The elastic constant C33 and Young's modulus of 13 crystals of three elements were calculated with r2SCAN+D3(BJ), using the unnamed code, and are collected in the table.

```
crystal   structure  C33 (GPa)  Young's modulus (GPa)
GaGeTe3       P-31m      28.78                  37.37
In4Se3S        P3m1      33.67                  38.67
CdAsSe3         R-3      29.70                  39.88
Al2TeSe         R3m      29.17                  42.15
Al4Se3S        P3m1      33.97                  47.77
ScSiSe3       P-31m      32.79                  49.13
Ga4Se3S        P3m1      34.64                  50.33
SrCa2F6      I4/mmm     161.69                 105.51
NaNbO3          R-3     106.79                 116.91
ZnSiN2        P-6m2     310.31                 205.75
GaInN2         R-3m     452.21                 285.39
Sc3In2N5     I4/mmm     350.98                 340.86
GaAlN2         R-3m     644.67                 473.82
```

In most cases, the elastic constant C33 is higher where the Young's modulus is higher. Al2TeSe and In4Se3S run counter to this trend. The Young's modulus is 42.15 GPa for Al2TeSe and 38.67 GPa for In4Se3S, whereas the elastic constant C33 is 29.17 GPa and 33.67 GPa, so that the elastic constant C33 of Al2TeSe is lower despite its higher Young's modulus.